### Calculated values of minimum optical phonon frequency, elastic constant C12 and Young's modulus for crystals of space group P4/mmm that contain nitrogen

Calculations with PET-OMat-S in UPET 0.3.1 gave the minimum optical phonon frequency, elastic constant C12 and Young's modulus of 12 crystals of space group P4/mmm that contain nitrogen, which are listed in the table.

<table>
<tr><th>crystal</th><th>min. optical phonon at Γ (cm⁻¹)</th><th>C12 (GPa)</th><th>Young's modulus (GPa)</th></tr>
<tr><td>La2PN</td><td>-201.1</td><td>73</td><td>128.87</td></tr>
<tr><td>TiAlN2</td><td>255.7</td><td>97</td><td>377.59</td></tr>
<tr><td>InCo6BiN2</td><td>64.0</td><td>118</td><td>169.83</td></tr>
<tr><td>ZrCrN2</td><td>130.4</td><td>124</td><td>312.35</td></tr>
<tr><td>Zr2TiNbN4</td><td>102.1</td><td>130</td><td>326.43</td></tr>
<tr><td>Zr2AsN</td><td>-126.4</td><td>145</td><td>219.60</td></tr>
<tr><td>HfCrN2</td><td>117.6</td><td>150</td><td>323.25</td></tr>
<tr><td>ZrHfCN</td><td>182.1</td><td>156</td><td>404.40</td></tr>
<tr><td>Hf2CN</td><td>152.0</td><td>163</td><td>426.09</td></tr>
<tr><td>TiCrN2</td><td>82.7</td><td>169</td><td>329.82</td></tr>
<tr><td>Mo2SiN</td><td>-325.0</td><td>278</td><td>122.72</td></tr>
<tr><td>NbMoN2</td><td>-346.3</td><td>342</td><td>220.10</td></tr>
</table>

Hf2CN had the highest Young's modulus, at 426.09 GPa, and Mo2SiN the lowest, at 122.72 GPa. A higher Young's modulus tended to go with a higher minimum optical phonon frequency. Against this, TiCrN2 had a higher Young's modulus than ZrCrN2 (329.82 GPa and 312.35 GPa), while its minimum optical phonon frequency was lower (82.7 cm⁻¹ and 130.4 cm⁻¹). The comparison of Hf2CN with TiAlN2 also went against the tendency: with the higher Young's modulus of the two (426.09 GPa against 377.59 GPa), Hf2CN still had the lower minimum optical phonon frequency (152.0 cm⁻¹ against 255.7 cm⁻¹).

The table gave phonon frequencies in which negative values represented imaginary modes. These modes indicated an unstable structure in the form considered.